# Summary of maximum atomic spin moment and band gap for crystals of space group Fm-3m

Calculations with rSCAN, carried out in VASP 6.6.1, provide the maximum atomic spin moment and band gap of the 10 crystals of space group Fm-3m listed below. The geometries were taken from an earlier relaxation with r2SCAN.

\begin{tabular}{lrr}
\hline
crystal & max. spin moment of an atom (μB) & band gap (eV) \\
\hline
Li6VBr2Cl6 & 2.6 & 2.54 \\
Li6VCl8 & 2.6 & 2.52 \\
HfVF6 & 2.7 & 2.49 \\
Sr2NiWO6 & 1.7 & 2.40 \\
Li6VBr8 & 2.7 & 2.33 \\
ZrVF6 & 2.6 & 1.73 \\
TiVF6 & 2.4 & 0.49 \\
Rb2NaCoF6 & 3.2 & 0.00 \\
MnNi6Sn & 3.7 & 0.00 \\
Ni7Sb & 0.9 & 0.00 \\
\hline
\end{tabular}

At 3.7 μB, the maximum atomic spin moment of MnNi6Sn is the largest in this set. That of Ni7Sb, at 0.9 μB, is the smallest. The values of band gap do not follow those of maximum atomic spin moment in any recognizable pattern here. Where only one element changes, moving down a group of the periodic table, the maximum atomic spin moment rises at each step: TiVF6 2.4 μB, ZrVF6 2.6 μB, HfVF6 2.7 μB.